### Table of maximum atomic spin moment, volume per atom and band gap on the k-point mesh for crystals of space group Fmmm

Calculated values of maximum atomic spin moment, volume per atom and band gap on the k-point mesh for 10 crystals of space group Fmmm follow. Method: PBE+U. Program: VASP 6.6.1. A gap below 0.1 eV counts as zero.

```
crystal,max. spin moment of an atom (μB),volume per atom (Å³),gap on the k-point mesh (eV)
Gd3Ru8B2C4,6.93,13.32,0.0
GdGa8Cu2Rh2,6.93,16.17,0.0
Gd2BeGe3,6.92,19.79,0.0
Sr4V2Mn2O9,4.30,14.74,0.0
Ba2LiFe3O6,3.69,15.00,1.2
Sr4In2Fe2O9,3.67,16.43,1.7
Sr2LiMn3O6,3.36,13.45,0.2
Sr2GaCoO5,2.94,13.85,0.9
Rb2NaCo2F7,2.76,15.57,3.4
Sr4Y2Ni2O9,1.62,16.83,2.1
```

Band gap on the k-point mesh and maximum atomic spin moment tend to run opposite ways: a larger band gap on the k-point mesh mostly means a smaller maximum atomic spin moment. The tendency fails for Ba2LiFe3O6 compared with Sr2LiMn3O6: band gap on the k-point mesh 1.2 eV against 0.2 eV, yet maximum atomic spin moment 3.69 μB against 3.36 μB, so its maximum atomic spin moment is larger despite its larger band gap on the k-point mesh. Another exception concerns Sr4In2Fe2O9, whose band gap on the k-point mesh of 1.7 eV is larger than the 0.9 eV of Sr2GaCoO5, but whose maximum atomic spin moment of 3.67 μB is larger than the 2.94 μB of Sr2GaCoO5.